The table lists 14 crystals of space group Cm. For each, it gives the Poisson's ratio, estimated Vickers hardness and transverse speed of sound. All values were calculated with PET-OMat-S in UPET.

| crystal | Poisson's ratio | estimated Vickers hardness (GPa) | transverse speed of sound (km/s) |
|---|---|---|---|
| GaIn5Sb5As | 0.2836 | 3 | 1.91 |
| GaIn4Sb3As2 | 0.2774 | 3 | 2.03 |
| AlIn2SbAs2 | 0.2740 | 4 | 2.28 |
| In6As5P | 0.2682 | 4 | 2.28 |
| In4As2PN | 0.2917 | 4 | 2.31 |
| AlGa5In2As8 | 0.2630 | 5 | 2.56 |
| Ga5InSb3P3 | 0.2459 | 5 | 2.58 |
| AlGa2In2As4P | 0.2614 | 5 | 2.63 |
| GaIn2As2N | 0.2882 | 5 | 2.42 |
| Al3Ga3Sb2As4 | 0.2427 | 5 | 2.80 |
| AlGa3Sb2P2 | 0.2390 | 5 | 2.83 |
| Al2Ga3InAs5P | 0.2493 | 6 | 2.87 |
| Al3As2P | 0.2575 | 6 | 3.59 |
| Si5Ge7 | 0.2064 | 8 | 3.55 |

Al3As2P has the highest transverse speed of sound in the table, at 3.59 km/s. GaIn5Sb5As has the lowest, at 1.91 km/s. The transverse speed of sound and the estimated Vickers hardness tend to rise together. A higher transverse speed of sound usually comes with a higher estimated Vickers hardness. Some crystals may not follow.

An exception is Al3As2P compared with Si5Ge7. Its transverse speed of sound is higher: 3.59 km/s versus 3.55 km/s. Its estimated Vickers hardness is lower: 6 GPa versus 8 GPa. Group the crystals by whether they contain indium. The 10 that do average 2.39 km/s in transverse speed of sound. The others average 3.19 km/s.